Calculated net spin moments per atom of crystals that contain calcium

Below are net spin moments per atom of 10 crystals that contain calcium, calculated with r2SCAN using VASP 6.6.1. Geometries come from a prior relaxation with PBE. The mean atomic mass is not a calculated result. It follows from the formula.

\begin{tabular}{lrrr}
\hline
crystal & structure & mean atomic mass (u) & net moment per atom (μB) \\
\hline
CaZrCo10 & P6/mmm & 60.1 & 1.32 \\
CaMnI2F2 & R-3m & 64.5 & 0.83 \\
CaEuAl8 & Cmmm & 40.8 & 0.69 \\
CaMnS3 & P6\_3mc & 38.2 & 0.60 \\
SrCaRu2O6 & Imm2 & 42.6 & 0.40 \\
Ca3Ru2O7 & I4/mmm & 36.2 & 0.34 \\
CaNbCrPbO6 & F-43m & 48.8 & 0.30 \\
Ca2ZrFeO6 & Fm-3m & 32.3 & 0.20 \\
CaLiTiH6 & F-43m & 11.2 & 0.11 \\
Ca2NbRuO6 & I4/m & 37.0 & 0.10 \\
\hline
\end{tabular}

As a rule, the entries with a larger net spin moment per atom are also those with a higher mean atomic mass. The trend does not hold for CaMnS3 and CaNbCrPbO6. Although the net spin moment per atom of CaMnS3 is larger (0.60 μB versus 0.30 μB), its mean atomic mass is lower (38.2 u versus 48.8 u). Of all entries, CaZrCo10 has the largest net spin moment per atom (1.32 μB) and Ca2NbRuO6 the smallest (0.10 μB).